Crystals of 5 elements and their calculated formation energy, shear modulus and bulk modulus

SevenNet 0.13.0 calculations at the SevenNet-l3i5+D3(BJ) level were carried out for 8 crystals of 5 elements, and the resulting formation energy, shear modulus and bulk modulus are tabulated below.

```
crystal              formation energy (eV/atom)  shear modulus (GPa)  bulk modulus (GPa)
BaGaBCl2O3 (P6_3/m)                       -2.26                   19               43.10
ZrHfSn2Se2S6 (P3m1)                       -1.01                   18               35.50
ZrHfSi2N4O2 (P1)                          -1.82                   54               99.97
HfSi2PbN4O2 (P1)                          -1.16                   47               92.15
BaSrTiSnO6 (I-4)                          -2.77                   84              157.55
La4Lu2ScAlO12 (Cm)                        -3.47                   53              134.90
RbHf2AlS4O2 (Cmmm)                        -1.86                   43               92.22
ScTaNbAlO8 (Cm)                           -2.96                   55              169.72
```

Among the crystals listed, ZrHfSn2Se2S6 has the highest formation energy, at -1.01 eV/atom, and La4Lu2ScAlO12 the lowest, at -3.47 eV/atom. The formation energy is mostly lower where the bulk modulus is higher. An exception is formed by ZrHfSi2N4O2 and BaGaBCl2O3: the bulk modulus of ZrHfSi2N4O2 (99.97 GPa) is higher than that of BaGaBCl2O3 (43.10 GPa), yet its formation energy (-1.82 eV/atom) is higher than that of BaGaBCl2O3 (-2.26 eV/atom).